For 6 crystals of four elements, the table gives the maximum atomic spin moment and band gap on the k-point mesh. The calculations used r2SCAN as implemented in VASP 6.6.1. All structures were first relaxed with PBE+U. Zero stands for any gap under 0.1 eV. The mean atomic mass is not a calculated result. It follows from the formula.

```
crystal	structure	max. spin moment of an atom (μB)	gap on the k-point mesh (eV)	mean atomic mass (u)
VMn3GeO7	P6_3	4.50	0.5	33.36
FeCoP2O8	P2_1/m	4.16	1.0	25.39
Na4Mn3FeO8	P2/m	4.08	1.0	27.54
KMn4Cr3O12	Im-3	3.47	0.0	30.34
Nb5VCr3O21	Cm	2.61	0.0	33.58
Rb2Ni3PdO6	C2/m	0.07	1.0	45.79
```

Where the mean atomic mass is higher, the maximum atomic spin moment is usually smaller. For VMn3GeO7 and Na4Mn3FeO8 the order is not as expected. VMn3GeO7 has a higher mean atomic mass (33.36 u against 27.54 u) and a larger maximum atomic spin moment (4.50 μB against 4.08 μB).